For each of 17 point defects in crystals that contain gallium, the table gives the distance to the site's neighbours and change in volume per atom as calculated with MACE-MPA-0 in MACE.

| crystal | crystal structure | defect | mean distance to neighbours (Å) | change in volume (%) |
|---|---|---|---|---|
| NaGaSi2O6 | C2/c | 12.5% Sb | 1.956 | 5.3 |
| GaIn2Sb2As | P3m1 | 25% Pb | 3.081 | 3.4 |
| YGaO3 | P6_3cm | Sn-doped, cell of 30 atoms | 2.077 | 2.3 |
| Al2Ga3InN6 | P3m1 | 16.7% C | 2.108 | 1.8 |
| GaNi3 | Cu3Au type | Sn-doped, cell of 32 atoms | 2.603 | 1.6 |
| Al4Ga3P7 | R3m | 3.57% Sn | 2.560 | 1.3 |
| Al3Ga3SbAs5 | P3m1 | 11.1% Ge | 2.580 | 0.3 |
| Ga3SbAs2 | P3m1 | Te-doped, cell of 36 atoms | 2.722 | 0.1 |
| AlGa3In2Sb6 | P3m1 | Cd-doped, cell of 36 atoms | 2.816 | 0.0 |
| GaAs | Pa-3 | 12.5% Ge | 2.537 | −0.1 |
| GaInAsP | Pmm2 | Zn-doped, −1% biaxial strain in the (100) plane, cell of 32 atoms | 2.447 | −0.1 |
| AlGa3In4N8 | P3m1 | Sn-doped, cell of 48 atoms | 2.076 | −0.2 |
| AlGaInP3 | P3m1 | Hg-doped, cell of 24 atoms | 2.542 | −0.5 |
| Al5GaAs2P4 | P3m1 | Si-doped, cell of 48 atoms | 2.363 | −0.6 |
| Al4Ga2As3P3 | P3m1 | Si-doped, cell of 48 atoms | 2.355 | −0.7 |
| GaInSe2 | P4/mmm | As-doped, cell of 32 atoms | 2.807 | −1.3 |
| AlGaBi2 | Cm | As-doped, cell of 24 atoms | 2.550 | −2.6 |

The data show no evident relation between the distance to the site's neighbours and the change in volume per atom. Al4Ga3P7 with 3.57% Sn (2.560 Å) and As-doped AlGaBi2 (2.550 Å) differ little in distance to the site's neighbours. Their change in volume per atom, however, is 1.3 % and −2.6 % respectively. Of the entries, 4 contain antimony. Their mean distance to the site's neighbours is 2.800 Å, compared with 2.383 Å for the others.